### Birefringence, mean nearest-neighbour distance and longitudinal speed of sound of selected crystals that contain fluorine

Calculated values of birefringence, mean nearest-neighbour distance and longitudinal speed of sound are tabulated for 11 crystals that contain fluorine. The method is PBEsol and the program VASP.

```json
[
  {"crystal": "ScF3", "structure": "ReO3 type", "birefringence, extraordinary less ordinary index": 0.00, "mean nearest-neighbour distance (Å)": 2.01, "longitudinal speed of sound (km/s)": 7.7},
  {"crystal": "InF3", "structure": "ReO3 type", "birefringence, extraordinary less ordinary index": 0.00, "mean nearest-neighbour distance (Å)": 2.07, "longitudinal speed of sound (km/s)": 5.9},
  {"crystal": "LuOF", "structure": "R-3m", "birefringence, extraordinary less ordinary index": -0.06, "mean nearest-neighbour distance (Å)": 2.23, "longitudinal speed of sound (km/s)": 5.1},
  {"crystal": "KYF4", "structure": "R-3m", "birefringence, extraordinary less ordinary index": 0.01, "mean nearest-neighbour distance (Å)": 2.29, "longitudinal speed of sound (km/s)": 5.1},
  {"crystal": "BaSr3F8", "structure": "Pm-3m", "birefringence, extraordinary less ordinary index": 0.00, "mean nearest-neighbour distance (Å)": 2.52, "longitudinal speed of sound (km/s)": 5.0},
  {"crystal": "CaPbF4", "structure": "R-3m", "birefringence, extraordinary less ordinary index": -0.01, "mean nearest-neighbour distance (Å)": 2.39, "longitudinal speed of sound (km/s)": 4.5},
  {"crystal": "KNaGeF6", "structure": "F-43m", "birefringence, extraordinary less ordinary index": 0.00, "mean nearest-neighbour distance (Å)": 1.99, "longitudinal speed of sound (km/s)": 4.5},
  {"crystal": "CsNa3F4", "structure": "Pm-3m", "birefringence, extraordinary less ordinary index": 0.00, "mean nearest-neighbour distance (Å)": 2.62, "longitudinal speed of sound (km/s)": 4.2},
  {"crystal": "RbSnF3", "structure": "cubic perovskite", "birefringence, extraordinary less ordinary index": 0.00, "mean nearest-neighbour distance (Å)": 2.53, "longitudinal speed of sound (km/s)": 4.0},
  {"crystal": "Hg3PbF8", "structure": "Pm-3m", "birefringence, extraordinary less ordinary index": 0.00, "mean nearest-neighbour distance (Å)": 2.43, "longitudinal speed of sound (km/s)": 3.6},
  {"crystal": "Cs3KF4", "structure": "Pm-3m", "birefringence, extraordinary less ordinary index": 0.00, "mean nearest-neighbour distance (Å)": 2.92, "longitudinal speed of sound (km/s)": 3.2}
]
```

On the whole, the longitudinal speed of sound is lower where the mean nearest-neighbour distance is larger. The tendency does not hold for LuOF and KNaGeF6. Although LuOF has the larger mean nearest-neighbour distance of the two (2.23 Å, 1.99 Å), its longitudinal speed of sound of 5.1 km/s is higher than the 4.5 km/s of KNaGeF6. CsNa3F4 and Hg3PbF8 are a further exception. CsNa3F4 has the larger mean nearest-neighbour distance (2.62 Å against 2.43 Å), yet its longitudinal speed of sound of 4.2 km/s is higher than that of Hg3PbF8, which is 3.6 km/s. ScF3 and KNaGeF6 have nearly the same mean nearest-neighbour distance (2.01 Å and 1.99 Å) but clearly different longitudinal speeds of sound (7.7 km/s and 4.5 km/s). The extremes of mean nearest-neighbour distance are Cs3KF4 with 2.92 Å and KNaGeF6 with 1.99 Å.